**Density, mean nearest-neighbour distance and band gap of crystals of space group Pc**

Calculated density, mean nearest-neighbour distance and band gap of 8 crystals of space group Pc. Method PBE, program unnamed.

\begin{tabular}{lrrr}
\hline
crystal & density (g/cm³) & mean nearest-neighbour distance (Å) & band gap (eV) \\
\hline
Hf5Ti5Nb2 & 9.30 & 2.83 & 0.00 \\
TaNbP2 & 8.75 & 2.54 & 0.00 \\
HfZn2SnN4 & 7.26 & 2.07 & 1.21 \\
ZrTiO4 & 5.02 & 1.92 & 2.89 \\
TaBiP4O10 & 4.51 & 1.68 & 1.41 \\
TiVO4 & 4.32 & 1.85 & 0.00 \\
TaSbP4O10 & 3.96 & 1.67 & 1.66 \\
TaAsP4O10 & 3.72 & 1.66 & 1.95 \\
\hline
\end{tabular}

Hf5Ti5Nb2 has the largest mean nearest-neighbour distance (2.83 Å), and TaAsP4O10 has the smallest mean nearest-neighbour distance (1.66 Å). Where mean nearest-neighbour distance is larger, density is mostly higher as well. An exception is TiVO4: its mean nearest-neighbour distance is larger than that of TaBiP4O10 (1.85 Å against 1.68 Å), yet its density is lower (4.32 g/cm³ against 4.51 g/cm³).

Measured band gaps are usually larger than those calculated with PBE.